## Calculated maximum shift of a host atom and gap between filled and empty levels for point defects in crystals that contain selenium

Here we look at 12 point defects in crystals that contain selenium. The table shows their maximum shift of a host atom and gap between filled and empty levels. We calculated these values with PBEsol, using the unnamed plane-wave code.

```
crystal	crystal structure	defect	max. shift of a host atom (Å)	gap between filled and empty levels (eV)
ScAsSe	I4/mmm	C interstitial, cell of 31 atoms	0.306	0.00
In5AgSe4S4	P-42m	In vacancy (next to 4 S), cell of 27 atoms	0.148	0.00
Sb4Te5Se	Cm	Te interstitial, cell of 31 atoms	1.415	0.00
Sb4Te3Se3	C2/m	Sb vacancy (site 2 of 2), cell of 29 atoms	0.428	0.00
Pt2TeSe3	–	Te vacancy, sheet, cell of 23 atoms	0.143	0.00
SnPbSe2	R-3m	Pb-on-Sn antisite, cell of 28 atoms	0.050	0.06
SnPb6Se6S	R3m	Se vacancy (site 2 of 6), cell of 41 atoms	0.122	0.10
Pb2TeSe	P-1	Se-on-Te antisite, cell of 32 atoms	0.133	0.40
MgZn5Te3Se3	P3m1	Se interstitial, cell of 37 atoms	1.307	0.57
PtSnTeSe2S	–	Sn-on-Te antisite, sheet, cell of 36 atoms	0.284	0.61
Zn5Se2S3	R3m	S vacancy (site 3 of 3), cell of 29 atoms	0.666	1.34
WTeSe	–	Se-on-Te antisite, sheet, cell of 36 atoms	0.067	1.42
```

Next, compare the gap between filled and empty levels with the maximum shift of a host atom. In this table, the two show no clear relation.